# Crystals of space group P6_3/mmc and their density of states near the Fermi level and formation energy

For 8 crystals of space group P6_3/mmc I have computed the density of states near the Fermi level and formation energy with r2SCAN+D3(BJ), using the unnamed code. The results are collected in the table below.

| crystal | DOS within 0.2 eV of the Fermi level (states/eV per atom) | formation energy (eV/atom) |
|---|---|---|
| LiZrTa | 1.380 | 0.39 |
| MoN | 0.348 | −0.56 |
| NbS2 | 0.892 | −1.28 |
| Ti2In | 1.165 | −0.20 |
| Ti2Al | 1.009 | −0.36 |
| Ti2Sn | 0.452 | −0.42 |
| PtS2 | 0.606 | 0.10 |
| HfP | 0.249 | −1.48 |

On the whole, crystals with a higher density of states near the Fermi level also have a higher formation energy, although the rule is not without exceptions. I note an exception in NbS2 and Ti2Sn. Although NbS2 has a higher density of states near the Fermi level (0.892 states/eV per atom) than Ti2Sn (0.452 states/eV per atom), its formation energy of −1.28 eV/atom is lower than the −0.42 eV/atom found for Ti2Sn. The highest formation energy in the table belongs to LiZrTa and the lowest to HfP.